## Point defects in crystals that contain vanadium, change in volume per atom, distance to the site's neighbours and density of states near the Fermi level

Values for change in volume per atom, distance to the site's neighbours and density of states near the Fermi level of 9 point defects in crystals that contain vanadium come from HSE06 calculations run in the unnamed code.

| crystal | crystal structure | defect | change in volume (%) | mean distance to neighbours (Å) | DOS within 0.4 eV of the Fermi level (states/eV per atom) |
|---|---|---|---|---|---|
| V3Ge | Pm-3n | W-doped, cell of 32 atoms | 0.65 | 2.7624 | 0.8 |
| V3Ni | Pm-3n | Nb-doped, cell of 32 atoms | 1.37 | 2.7337 | 0.8 |
| V3Si | Pm-3n | 16.7% Cr | -2.48 | 2.6862 | 0.8 |
| VRh | P4/mmm | W-doped, cell of 32 atoms | 0.71 | 2.6664 | 0.8 |
| V3Pt | Pm-3n | 16.7% Hf | 7.59 | 2.8527 | 0.7 |
| V3Sn | Pm-3n | 16.7% Mo | 1.55 | 2.8617 | 0.7 |
| VIr | P4/mmm | Ta-doped, cell of 32 atoms | 1.27 | 2.7532 | 0.7 |
| V3Co | Pm-3n | W-doped, cell of 32 atoms | 0.88 | 2.6944 | 0.6 |
| VIr3 | Cu3Au type | Ru-doped, cell of 32 atoms | -0.12 | 2.6674 | 0.4 |

A larger distance to the site's neighbours usually goes with a larger change in volume per atom. W-doped V3Ge breaks the pattern relative to Nb-doped V3Ni, with a larger distance to the site's neighbours (2.7624 Å vs 2.7337 Å) but a smaller change in volume per atom (0.65 % vs 1.37 %). V3Si with 16.7% Cr and W-doped VRh also break the trend: V3Si with 16.7% Cr has the larger distance to the site's neighbours (2.6862 Å against 2.6664 Å), yet its change in volume per atom is smaller (-2.48 % against 0.71 %). The largest change in volume per atom belongs to V3Pt with 16.7% Hf (7.59 %) and the smallest to V3Si with 16.7% Cr (-2.48 %).